# Computed values of formation energy, mean nearest-neighbour distance and density in crystals of four elements

VASP was used with PBE+D3(BJ) to calculate formation energy, mean nearest-neighbour distance and density. The calculations cover 10 crystals of four elements. The table below gives the results. The chemical formula alone gives the mean atomic mass. It is listed for reference, not as a calculated result.

```json
[
  {"crystal": "MoSnTeSe3 (P3m1)", "formation energy (eV/atom)": -0.290, "mean nearest-neighbour distance (Å)": 2.75, "density (g/cm³)": 6.82, "mean atomic mass (u)": 97},
  {"crystal": "ReWTe3S (P3m1)", "formation energy (eV/atom)": -0.100, "mean nearest-neighbour distance (Å)": 2.62, "density (g/cm³)": 9.98, "mean atomic mass (u)": 131},
  {"crystal": "W3SnTe3Se5 (Pm)", "formation energy (eV/atom)": -0.163, "mean nearest-neighbour distance (Å)": 2.61, "density (g/cm³)": 8.62, "mean atomic mass (u)": 121},
  {"crystal": "Hf2Sn2Se5S3 (Pm)", "formation energy (eV/atom)": -0.885, "mean nearest-neighbour distance (Å)": 2.60, "density (g/cm³)": 6.20, "mean atomic mass (u)": 90},
  {"crystal": "W2Mo2TeSe7 (P3m1)", "formation energy (eV/atom)": -0.544, "mean nearest-neighbour distance (Å)": 2.55, "density (g/cm³)": 8.44, "mean atomic mass (u)": 103},
  {"crystal": "WMo3TeSe7 (P3m1)", "formation energy (eV/atom)": -0.585, "mean nearest-neighbour distance (Å)": 2.55, "density (g/cm³)": 7.85, "mean atomic mass (u)": 96},
  {"crystal": "W3MoSe7S (P3m1)", "formation energy (eV/atom)": -0.630, "mean nearest-neighbour distance (Å)": 2.51, "density (g/cm³)": 8.74, "mean atomic mass (u)": 103},
  {"crystal": "Re3MoSe4S4 (Pm)", "formation energy (eV/atom)": -0.445, "mean nearest-neighbour distance (Å)": 2.43, "density (g/cm³)": 8.27, "mean atomic mass (u)": 92},
  {"crystal": "LiAlBrN (R3m)", "formation energy (eV/atom)": -0.311, "mean nearest-neighbour distance (Å)": 2.03, "density (g/cm³)": 3.03, "mean atomic mass (u)": 32},
  {"crystal": "Al2GaBN4 (Amm2)", "formation energy (eV/atom)": -0.497, "mean nearest-neighbour distance (Å)": 1.68, "density (g/cm³)": 2.99, "mean atomic mass (u)": 24}
]
```

- The density ranges from 2.99 g/cm³ for Al2GaBN4 to 9.98 g/cm³ for ReWTe3S.
- As a rule, the density is higher in crystals whose mean atomic mass is higher.
- MoSnTeSe3 and Re3MoSe4S4 are an example of an exception. Although the mean atomic mass of MoSnTeSe3 is higher, at 97 u against 92 u, its density is lower, at 6.82 g/cm³ against 8.27 g/cm³.
- Density is mean atomic mass over volume per atom. MoSnTeSe3 has the heavier atoms, so its lower density comes from its volume. Each atom of MoSnTeSe3 occupies 23.5 Å³ on average, and each atom of Re3MoSe4S4 occupies 18.4 Å³.
- Consider the 5 crystals that contain tungsten. Their density averages 8.73 g/cm³. The remaining crystals average 5.46 g/cm³.